### Calculation of defect formation energy, maximum shift of a host atom and outward shift of the neighbours for antimony vacancies

For 15 antimony vacancies, the defect formation energy, maximum shift of a host atom and outward shift of the neighbours were calculated with VASP 6.6.1 at the PBE level. The results are given in the table.

```
crystal      crystal structure                                                                 defect  defect formation energy (eV)  max. shift of a host atom (Å)  mean outward shift of neighbours (Å)
CsSb2S4                    P-1                             Sb vacancy (site 2 of 2), cell of 27 atoms                           2.6                           1.41                                   0.3
Al2InSb3                  P3m1                            Sb vacancy (next to 4 Al), cell of 23 atoms                           3.2                           1.01                                   0.2
Al2GaSb3                  P3m1                   Sb vacancy (next to 3 Al and 1 Ga), cell of 23 atoms                           3.1                           0.82                                  -0.1
AlGa2Sb3                  P3m1                   Sb vacancy (next to 3 Al and 1 Ga), cell of 23 atoms                           3.0                           0.80                                  -0.1
Al3GaSb4                    Cm                             Sb vacancy (site 3 of 4), cell of 31 atoms                           3.3                           0.79                                  -0.3
Al3GaSb3As                 R3m                   Sb vacancy (next to 1 Al and 3 Ga), cell of 31 atoms                           2.6                           0.71                                  -0.2
Al2Ga3Sb5                   Cm                             Sb vacancy (site 3 of 5), cell of 29 atoms                           2.7                           0.69                                  -0.1
Al2SbP                   P-4m2                                           Sb vacancy, cell of 31 atoms                           2.3                           0.65                                  -0.4
Al2SbAs                    R3m                                           Sb vacancy, cell of 27 atoms                           2.9                           0.63                                  -0.3
Ga4InSb5                   R3m                             Sb vacancy (site 2 of 5), cell of 29 atoms                           2.6                           0.63                                  -0.2
GaIn3Sb2As2              P-4m2                                           Sb vacancy, cell of 31 atoms                           2.2                           0.54                                  -0.1
Mg3Sb2                   P-3m1                                           Sb vacancy, cell of 29 atoms                           2.4                           0.48                                  -0.1
RuSb2                     Pnnm  Sb vacancy, −2.4% biaxial strain in the (001) plane, cell of 23 atoms                           2.9                           0.22                                   0.1
Sb6Te8Se                    Cm                             Sb vacancy (site 1 of 6), cell of 29 atoms                           1.7                           0.21                                   0.0
Sb4Te5Se                    Cm                             Sb vacancy (site 3 of 4), cell of 29 atoms                           1.7                           0.18                                   0.0
```

- The largest maximum shift of a host atom in the table is found for the Sb vacancy in CsSb2S4 (1.41 Å), and the smallest for the Sb vacancy in Sb4Te5Se (0.18 Å).
- The maximum shift of a host atom and the defect formation energy are found to rise together in most cases.
- Not every pair fits. For the Sb vacancy in Al2SbP the maximum shift of a host atom is 0.65 Å and the defect formation energy is 2.3 eV. For the Sb vacancy in RuSb2 they are 0.22 Å and 2.9 eV. The defect formation energy of the Sb vacancy in Al2SbP is lower, although its maximum shift of a host atom is larger.
- A further exception is observed for the Sb vacancy in CsSb2S4 and the Sb vacancy in Al3GaSb4: the maximum shift of a host atom of the Sb vacancy in CsSb2S4 is larger (1.41 Å against 0.79 Å), but its defect formation energy is lower than that of the Sb vacancy in Al3GaSb4 (2.6 eV against 3.3 eV).

The defects are treated as neutral, and their energies refer to atoms exchanged with the pure elements.